In the table, 19 films with (100) faces are listed together with their maximum atomic spin moment and work function, obtained from PBEsol calculations performed in VASP 6.6.1.

```
crystal            crystal structure                     film  max. spin moment of an atom (μB)  work function (eV)
CdCoAs(100)                   P4/nmm                    6.0 Å                             0.000                 4.5
VAl3(100)                     I4/mmm                    5.6 Å                             0.614                 4.5
Ni5Pt(100)                      C2/m                    6.1 Å                             0.760                 5.2
Ti2V2CN(100)                    C2/m                    6.8 Å                             0.812                 3.6
TiAu2(100)                    I4/mmm                    5.1 Å                             0.815                 4.3
NbCrC(100)                    P4/nmm                    6.2 Å                             0.900                 4.0
Al4Co3Ni2Ru3(100)               P2/m                   12.1 Å                             0.968                 4.8
ThFe2SiC(100)                   Cmcm                    7.7 Å                             1.221                 4.1
VO2(100)                    P4_2/mnm                   11.3 Å                             1.265                 5.8
CoNiCu(100)                        –  12 Å, Co at the surface                             1.718                 5.3
CoSb2O6(100)                P4_2/mnm                    4.7 Å                             2.556                 6.3
Nd2CuO4(100)                  I4/mmm                    3.9 Å                             2.660                 4.1
FeCo(100)                       Cmmm                    8.4 Å                             2.872                 4.2
Fe2Ni3(100)                     C2/m                    7.2 Å                             2.879                 4.4
FeNi(100)                       Pmmn                    3.8 Å                             2.921                 4.4
Mn2Fe2Co(100)                   C2/m                    5.7 Å                             3.010                 4.2
Mn2CuSn(100)                    Ama2                    8.6 Å                             3.288                 4.5
KMnCoAs2(100)                  I-4m2                    3.8 Å                             3.321                 4.3
Mn2CrSe3(100)                   Immm                    7.4 Å                             4.176                 4.2
```

For the crystals listed here, the maximum atomic spin moment and the work function appear to be unrelated. A mean maximum atomic spin moment of 3.449 μB is obtained for the 4 crystals that contain manganese, compared with 1.531 μB for the others.